The 6 crystals that contain silver in the table come with their volume per atom and band gap. These are ωB97X results from VASP. The mean atomic mass is not a calculated result. It follows from the formula.

\begin{tabular}{lrrr}
\hline
crystal & volume per atom (Å³) & band gap (eV) & mean atomic mass (u) \\
\hline
ZnAg2SnS4 (I-42m) & 23.49 & 6.02 & 66.0 \\
AlAgSe2 (P-4m2) & 25.11 & 6.29 & 73.2 \\
ZnCuAgSnS4 (I-4) & 21.94 & 5.87 & 60.5 \\
AlAgTe2 (P-4m2) & 31.23 & 5.64 & 97.5 \\
InAgO2 (R-3m) & 15.00 & 6.49 & 63.7 \\
AlAgS2 (P-4m2) & 21.59 & 7.56 & 49.7 \\
\hline
\end{tabular}

AlAgTe2 has the largest volume per atom here (31.23 Å³). InAgO2 has the smallest (15.00 Å³). In this table, mean atomic mass and volume per atom tend to rise together. The tendency does not hold for InAgO2 compared with ZnCuAgSnS4. InAgO2 has the higher mean atomic mass, 63.7 u against 60.5 u. Its volume per atom of 15.00 Å³ is still smaller than the 21.94 Å³ of ZnCuAgSnS4. Among the entries, 3 contain aluminium. Their volume per atom averages 25.98 Å³, while the other crystals average 20.14 Å³. In the series AlAgS2 21.59 Å³, AlAgSe2 25.11 Å³, AlAgTe2 31.23 Å³, each heavier element gives a larger value of volume per atom.